### Point defects in crystals that contain calcium and their maximum shift of a host atom, density of states near the Fermi level and outward shift of the neighbours

The calculations used PBEsol in Quantum ESPRESSO 7.5 and cover 9 point defects in crystals that contain calcium. For each, the table gives the maximum shift of a host atom, density of states near the Fermi level and outward shift of the neighbours.

| crystal | crystal structure | defect | max. shift of a host atom (Å) | DOS within 0.4 eV of the Fermi level (states/eV per atom) | mean outward shift of neighbours (Å) |
|---|---|---|---|---|---|
| CaMnSi | P4/nmm | Si-on-Mn antisite, cell of 24 atoms | 0.2 | 0.699 | 0.159 |
| Ba3CaRu2O9 | P-3m1 | Ru vacancy, cell of 29 atoms | 0.3 | 0.629 | 0.165 |
| BaCaAu2Si2 | Pmm2 | Ca vacancy, cell of 23 atoms | 0.5 | 0.530 | 0.217 |
| CaMn2Te3 | P-3m1 | Te vacancy (next to 3 Ca and 3 Mn), cell of 23 atoms | 0.1 | 0.417 | 0.083 |
| CaCu5 | P6/mmm | Ca vacancy, cell of 35 atoms | 0.2 | 0.381 | -0.053 |
| CaCuSb | P6_3/mmc | Ca vacancy, cell of 23 atoms | 0.1 | 0.381 | -0.034 |
| CaPd2P2 | I4/mmm | Pd vacancy, cell of 24 atoms | 0.1 | 0.373 | -0.042 |
| CaZrPt6B | P4mm | Ca vacancy, cell of 35 atoms | 0.1 | 0.322 | -0.035 |
| CaSi2 | R-3m | Si vacancy (site 1 of 2), cell of 23 atoms | 0.5 | 0.263 | -0.430 |

A higher density of states near the Fermi level generally goes with a larger outward shift of the neighbours, although not in every case. A departure from this pattern appears for the Si-on-Mn antisite in CaMnSi and the Ca vacancy in BaCaAu2Si2. The density of states near the Fermi level is higher for the Si-on-Mn antisite in CaMnSi (0.699 states/eV per atom) than for the Ca vacancy in BaCaAu2Si2 (0.530 states/eV per atom), yet the outward shift of the neighbours is smaller for the Si-on-Mn antisite in CaMnSi (0.159 Å) than for the Ca vacancy in BaCaAu2Si2 (0.217 Å). The largest outward shift of the neighbours in the table belongs to the Ca vacancy in BaCaAu2Si2, at 0.217 Å, and the smallest outward shift of the neighbours to the Si vacancy in CaSi2, at -0.430 Å.